**Computed electron affinity and band gap for films that contain oxygen**

The table lists the electron affinity and band gap of 11 films that contain oxygen, all calculated with LDA in GPAW. A prior relaxation with PBEsol supplies the crystal structures for these calculations.

```
crystal         crystal structure    film  electron affinity (eV)  band gap (eV)
Ga2O3(001)                   C2/m  11.3 Å                   6.017            1.1
SiGeO4(110)                I4_1md   4.3 Å                   5.851            3.1
SrSb2O6(10-11)              P-31m   3.5 Å                   4.850            1.8
In4Te3O3(010)                  Cm   8.3 Å                   4.799            0.7
MgZnCdO3(100)                Imm2   5.0 Å                   4.665            1.1
SiGeN2O(010)                   Cc   8.5 Å                   4.274            2.4
HfSO(001)                   P2_13  11.3 Å                   3.440            1.9
AgBiO2(010)                  C2/m   3.5 Å                   3.290            1.9
ZrHfO4(010)                P2_1/m   3.6 Å                   3.096            3.5
HfO2(100)                P4_2/nmc   7.1 Å                   2.498            3.6
MgBeO2(11-20)                P3m1   7.5 Å                   2.253            3.4
```

At the top of the range in electron affinity stands Ga2O3(001) with 6.017 eV. At the bottom stands MgBeO2(11-20) with 2.253 eV. Crystals with a larger electron affinity tend to have a smaller band gap. SiGeO4(110) and MgZnCdO3(100) run against this trend: SiGeO4(110) has the larger electron affinity (5.851 eV against 4.665 eV), yet its band gap is larger, 3.1 eV against 1.1 eV.